## Crystals that contain oxygen: effective electron mass and band gap

Each of the 11 crystals that contain oxygen below appears with its effective electron mass and band gap, computed with PBEsol in SIESTA. All calculations use structures relaxed beforehand with PBE.

<table>
<tr><th>crystal</th><th>structure</th><th>electron mass (mₑ)</th><th>band gap (eV)</th></tr>
<tr><td>HfO2</td><td>Pnma</td><td>0.71</td><td>4.622</td></tr>
<tr><td>Lu2MgO4</td><td>I4/mmm</td><td>0.33</td><td>3.058</td></tr>
<tr><td>SnSiO4</td><td>Cc</td><td>0.72</td><td>2.999</td></tr>
<tr><td>Mg5Zn2O7</td><td>C2/m</td><td>0.28</td><td>2.751</td></tr>
<tr><td>Ba4ZrHf2TiO12</td><td>I4mm</td><td>0.68</td><td>2.559</td></tr>
<tr><td>SrLiLaTi3O9</td><td>P3m1</td><td>0.91</td><td>2.110</td></tr>
<tr><td>Sr2ZrSnO6</td><td>Pmm2</td><td>0.30</td><td>2.080</td></tr>
<tr><td>LuAlGaInO6</td><td>Cm</td><td>0.28</td><td>1.935</td></tr>
<tr><td>TaCrO4</td><td>Cmcm</td><td>0.84</td><td>1.176</td></tr>
<tr><td>CaZnCd2O4</td><td>P3m1</td><td>0.18</td><td>0.583</td></tr>
<tr><td>Na2CrCoO4</td><td>P-3m1</td><td>1.65</td><td>0.561</td></tr>
</table>

Sorting the entries by effective electron mass gives no recognizable pattern in the band gap. For band gap, the extremes are HfO2 with 4.622 eV and Na2CrCoO4 with 0.561 eV.